### Computed elastic constant C12, elastic constant C13, minimum optical phonon frequency and volume per atom of crystals that contain sulfur

I calculated elastic constant C12, elastic constant C13, minimum optical phonon frequency and volume per atom for 14 crystals that contain sulfur with MACE-MPA-0, using MACE. The results are collected in the table below.

| crystal | C12 (GPa) | C13 (GPa) | min. optical phonon at Γ (cm⁻¹) | volume per atom (Å³) |
|---|---|---|---|---|
| CaMgSO (R3m) | 140 | 49.73 | 129.40 | 15.93 |
| MgCuSeS (P3m1) | 51 | 40.27 | 57.64 | 22.41 |
| HfSnS4 (P-4m2) | 114 | 29.23 | 49.53 | 22.09 |
| HgSnS2 (R-3m) | 67 | 55.81 | 49.04 | 22.99 |
| MgSnPbS3 (P3m1) | 37 | 44.23 | 44.72 | 23.37 |
| Be3CdTe2S2 (R3m) | 41 | 29.79 | 44.60 | 21.71 |
| Cd2PbS3 (P-3m1) | 48 | 48.09 | 35.19 | 22.72 |
| Mg4CdTeS4 (R3m) | 38 | 32.99 | 27.81 | 25.95 |
| Zr2TiS6 (P-3m1) | 55 | 26.89 | 27.64 | 17.82 |
| SnPbSeS (R3m) | 29 | 36.56 | 25.00 | 27.61 |
| Mg4HgSe2S3 (R3m) | 39 | 33.75 | 22.48 | 25.57 |
| Zn2Cd4Se5S (P3m1) | 37 | 29.75 | 22.16 | 27.33 |
| Cd4Hg2Te5S (P3m1) | 27 | 20.92 | 15.53 | 35.27 |
| NdTiSO2 (P4/mmm) | 152 | 79.65 | -186.98 | 15.11 |

Crystals with a larger volume per atom mostly have a lower elastic constant C12. This does not hold for HgSnS2 and Be3CdTe2S2. Although HgSnS2 has the larger volume per atom (22.99 Å³ against 21.71 Å³), its elastic constant C12 of 67 GPa is higher than that of Be3CdTe2S2, 41 GPa.

I separated the 3 crystals that contain mercury from the rest. Their mean volume per atom is 27.94 Å³, that of the rest 22.00 Å³. The largest volume per atom in the table belongs to Cd4Hg2Te5S (35.27 Å³), the smallest to NdTiSO2 (15.11 Å³). A negative entry in the table of phonon frequencies marks an imaginary frequency. I take it as a sign that the structure is unstable in the form I computed.